Formation energy and mean nearest-neighbour distance of crystals that contain platinum

Below are the formation energy and mean nearest-neighbour distance of 10 crystals that contain platinum. They come from PET-MAD-S 1.6 calculations in UPET.

```
crystal               formation energy (eV/atom)  mean nearest-neighbour distance (Å)
PdPt2S3 (Cmc2_1)                          -0.280                                2.320
ZnAgPt2 (Pmmm)                            -0.303                                2.714
Nb3AlPtMo3 (Pmm2)                         -0.314                                2.572
V3Pt (Pm-3n)                              -0.485                                2.466
PdPtSiGe (Pm)                             -0.526                                2.452
ZrPt3Si3Ge (Pm)                           -0.566                                2.490
LiMgPtSn (F-43m)                          -0.715                                2.785
CsKPt4Se6 (R3m)                           -0.762                                2.633
BaAlPt (P-6m2)                            -0.875                                2.845
YPtSb (half-Heusler)                      -1.367                                2.849
```

Formation energy and mean nearest-neighbour distance mostly run in opposite directions. A higher formation energy usually comes with a smaller mean nearest-neighbour distance. An exception is ZnAgPt2. Its formation energy of -0.303 eV/atom is higher than the -0.526 eV/atom of PdPtSiGe. Its mean nearest-neighbour distance of 2.714 Å is larger than the 2.452 Å of PdPtSiGe. For formation energy, PdPt2S3 stands at the top with -0.280 eV/atom. YPtSb stands at the bottom with -1.367 eV/atom.